**Crystals of space group P3m1 that contain carbon: lattice parameters a**

We report calculated lattice parameters a for 15 crystals of space group P3m1 that contain carbon. Calculations used LDA in the unnamed plane-wave code. Mean atomic mass is determined by the formula and was not computed.

```
crystal       mean atomic mass (u)  a (Å)
SiC                           20.0  3.059
TiSiC2                        25.0  3.152
Si4GeC3                       27.6  3.007
Ti3Nb3C4                      47.0  3.065
Nb4CN3                        53.2  3.069
TiTaNbC3                      59.6  3.096
Zr3Nb3C4                      60.0  3.187
SnC                           65.4  3.529
Nb2GeC                        67.6  3.156
TaGeC2                        69.4  3.250
HfTiTa2Nb2C6                  70.5  3.128
GeSn2C                        80.5  3.850
Hf3Nb3C4                      86.2  3.172
Ta3Nb3C4                      87.0  3.099
HfC                           95.3  3.591
```

Crystals with a higher mean atomic mass tend to have a larger lattice parameter a. Compared with SnC, Ta3Nb3C4 has a higher mean atomic mass (87.0 u against 65.4 u), while its lattice parameter a is smaller (3.099 Å against 3.529 Å). For the subset of 8 crystals that contain niobium, the mean lattice parameter a is 3.122 Å. For the remaining crystals it is 3.348 Å.